The table lists the calculated volume per atom and density of 15 crystals that contain tungsten, obtained with PBE in Quantum ESPRESSO 7.5. Mean atomic masses derive from the formulas, not from the calculations. Densities from PBE are usually slightly too low, because the volumes it gives are slightly larger than measured.

```
crystal    structure  mean atomic mass (u)  volume per atom (Å³)  density (g/cm³)
W3MoB8          P3m1                    61                  9.21            11.02
WMo2N3          C2/m                    70                 10.10            11.45
WMoN2           C2/m                    77                 10.13            12.61
TaW3N4          Amm2                    99                 10.49            15.61
TaW2CN2         P3m1                    98                 10.64            15.32
Zr3Hf3WN7       I4mm                    78                 11.66            11.10
TiWO5             Cc                    45                 11.76             6.29
LiInW2O8          P2                    51                 12.00             7.12
TiWC2          P-6m2                    64                 12.03             8.82
TaW5N6          P3m1                    99                 12.07            13.58
W3MoSi7Ge       I4mm                    76                 13.85             9.16
WO3           P2_1/c                    58                 14.35             6.71
TaCr2W2       I4/mmm                   131                 14.85            14.60
ReW2O9          Cmmm                    58                 15.19             6.36
NbW           P4/mmm                   138                 17.01            13.51
```

W3MoB8 has the smallest volume per atom (9.21 Å³), and NbW the largest (17.01 Å³). The table shows no clear relation between volume per atom and density. The density of a crystal equals its mean atomic mass divided by its volume per atom. With the mass in u and the volume in Å³, multiplying by 1.6605 gives g/cm³. The 6 crystals that contain nitrogen have a mean volume per atom of 10.85 Å³, the others one of 13.36 Å³.